Table of transverse speed of sound, volume per atom and longitudinal speed of sound for crystals that contain silicon

The table lists the transverse speed of sound, volume per atom and longitudinal speed of sound of 14 crystals that contain silicon, as calculated with PET-OMat-S in UPET.

```
crystal       structure  transverse speed of sound (km/s)  volume per atom (Å³)  longitudinal speed of sound (km/s)
SiC3               Imm2                              8.17                   8.2                               12.91
SiC           rock salt                              7.82                   8.4                               12.18
SiC                R-3m                              8.00                  11.1                               11.97
CoPdSi2          P4/mmm                              1.80                  12.5                                5.17
VCo2Si2          I4/mmm                              3.20                  12.5                                6.71
CoNiSiGe         Pmc2_1                              3.12                  12.7                                5.96
Ni3RuSi2Ge2          Pm                              3.14                  13.3                                5.90
CoPd5Si2Ge         Amm2                              2.23                  14.3                                4.87
HfV2WSi4             Pm                              3.34                  14.6                                6.03
ZrHfTi4V2Si8       Cmmm                              2.95                  15.1                                5.98
TiNbW2Si4          Pmm2                              2.26                  15.3                                5.15
SiGe          NiAs type                              1.78                  18.4                                4.14
RbLaSi4          C222_1                              2.48                  23.9                                4.72
Si5Ge4Sn3          P31m                              2.99                  25.3                                5.05
```

At the top of the range in volume per atom stands Si5Ge4Sn3 with 25.3 Å³. At the bottom stands SiC3 with 8.2 Å³. Crystals with a higher longitudinal speed of sound mostly have a smaller volume per atom.

Not all crystals follow this pattern. For HfV2WSi4, the longitudinal speed of sound is 6.03 km/s and thus higher than the 5.17 km/s of CoPdSi2, while the volume per atom of HfV2WSi4 (14.6 Å³) is larger than that of CoPdSi2 (12.5 Å³). Among the listed crystals, 3 contain carbon. Their mean volume per atom is 9.2 Å³, compared with 16.2 Å³ for the rest. Values of volume per atom of 15.3 Å³ for TiNbW2Si4 and 25.3 Å³ for Si5Ge4Sn3 are found, despite nearly equal values of longitudinal speed of sound of 5.15 km/s and 5.05 km/s.